We calculated the formation energy, density and lattice parameter a of 13 crystals with the Heusler structure with LDA as implemented in SIESTA 5.4.2, and the values are collected in the table. The mean atomic mass in the table was obtained from the chemical formula and was not a result of the calculations.

| crystal | mean atomic mass (u) | formation energy (eV/atom) | density (g/cm³) | a (Å) |
|---|---|---|---|---|
| CsNa2P | 52 | -0.30 | 3.438 | 7.40 |
| CsNa2As | 63 | -0.42 | 3.936 | 7.54 |
| CsNa2Sb | 75 | -0.50 | 4.125 | 7.85 |
| CsNa2Bi | 97 | -0.47 | 5.077 | 7.98 |
| Mg2AgSb | 70 | -0.15 | 5.725 | 6.86 |
| LiSc2Ir | 72 | -0.68 | 7.406 | 6.38 |
| Al2CoRh | 54 | -0.88 | 7.481 | 5.77 |
| TaAlRu2 | 103 | -0.73 | 12.089 | 6.09 |
| Mn2WSn | 103 | 0.14 | 12.769 | 5.99 |
| FeIr2Sn | 140 | 0.13 | 15.698 | 6.18 |
| Ta2WMo | 160 | -0.16 | 16.557 | 6.36 |
| Ta2RuW | 162 | -0.28 | 17.173 | 6.30 |
| Ta2IrW | 184 | -0.32 | 19.372 | 6.32 |

Among these crystals, the lattice parameter a reached its maximum of 7.98 Å for CsNa2Bi and its minimum of 5.77 Å for Al2CoRh. Crystals with a higher density generally had a smaller lattice parameter a, although the trend was not strict. Compared with Al2CoRh, Ta2IrW had a higher density (19.372 g/cm³ against 7.481 g/cm³) but a larger lattice parameter a (6.32 Å against 5.77 Å), contrary to the trend. Another exception concerned CsNa2Bi and CsNa2P. The density of CsNa2Bi, 5.077 g/cm³, was higher than the 3.438 g/cm³ of CsNa2P, whereas its lattice parameter a, 7.98 Å, was larger than the 7.40 Å found for CsNa2P.